For 16 crystals that contain tantalum we compute the densities of states near the Fermi level with WC, using FLEUR MaX-R8.1, and collect the results in the table below. A relaxation with r2SCAN precedes these calculations and fixes the crystal structures. Unlike the other columns, the mean atomic mass requires no calculation, since the formula determines it.

| crystal | DOS within 0.2 eV of the Fermi level (states/eV per atom) | mean atomic mass (u) |
|---|---|---|
| TaNbN2 (P-6m2) | 0.080 | 75 |
| TaNbAl6 (Cmmm) | 0.149 | 54 |
| Ba2TiTaO6 (Fm-3m) | 0.221 | 60 |
| ZrTaNb2N4 (P-6m2) | 0.223 | 64 |
| Ta3B2 (P4/mbm) | 0.265 | 113 |
| TaNi3 (I4/mmm) | 0.375 | 89 |
| Ta2WMoN4 (Pmm2) | 0.391 | 87 |
| TaC (NiAs type) | 0.403 | 96 |
| Ta2CS (P6_3/mmc) | 0.407 | 101 |
| HfTaNbN3 (Amm2) | 0.419 | 82 |
| Ti2TaVSi4 (Pmmm) | 0.545 | 55 |
| TaMo2N3 (P-3m1) | 0.565 | 69 |
| TaC (WC type) | 0.831 | 96 |
| TiTaCu (P4/nmm) | 0.948 | 97 |
| Ti2TaAl6 (C222) | 1.087 | 49 |
| Ti2TaMo3 (P4/mmm) | 1.537 | 94 |

The mean atomic mass does not follow the density of states near the Fermi level in any evident way here. The density of states near the Fermi level spans a range from 0.080 states/eV per atom for TaNbN2 to 1.537 states/eV per atom for Ti2TaMo3.